**Table of band gaps for crystals that contain caesium**

We calculated the band gaps of 16 crystals that contain caesium with HSE06@PBE, using GPAW 26.7.0. The results are listed below. Structure relaxation was done separately, with PBE, before these runs. No calculation is needed for the mean atomic mass, since the formula determines it.

| crystal | structure | mean atomic mass (u) | band gap (eV) |
|---|---|---|---|
| CsGaF4 | I-4m2 | 46 | 7.86 |
| Cs2NaYCl6 | Fm-3m | 59 | 6.65 |
| CsRbMg2Cl6 | P-6m2 | 48 | 6.32 |
| CsLiWO4 | I-4 | 55 | 6.18 |
| Cs4PbCl6 | R-3c | 87 | 5.27 |
| CsK3Br4 | Im-3m | 71 | 4.89 |
| Cs2SrZnBr6 | I4/m | 90 | 3.96 |
| CsAgF2 | R-3m | 70 | 3.87 |
| CsTlBrCl | P4mm | 113 | 3.69 |
| CsTlI2 | P-3m1 | 148 | 3.57 |
| Cs2ZnPbBr6 | I4/m | 102 | 2.66 |
| Cs3BiSbI9 | P3m1 | 134 | 2.31 |
| Cs3K3Br2O2 | Fmmm | 71 | 1.90 |
| Cs4NbGaBr12 | R-3m | 92 | 1.82 |
| Cs3KAg2As2 | Pm | 100 | 1.51 |
| Cs4ZrSnI12 | R-3m | 126 | 1.36 |

There is a tendency for the mean atomic mass to be lower when the band gap is larger. The tendency does not hold for CsTlI2 and Cs3KAg2As2. Although CsTlI2 has a larger band gap (3.57 eV against 1.51 eV), its mean atomic mass of 148 u is higher than the 100 u of Cs3KAg2As2. Also compare CsTlBrCl with Cs3K3Br2O2. Although the band gap of CsTlBrCl is larger (3.69 eV versus 1.90 eV), its mean atomic mass is higher (113 u versus 71 u).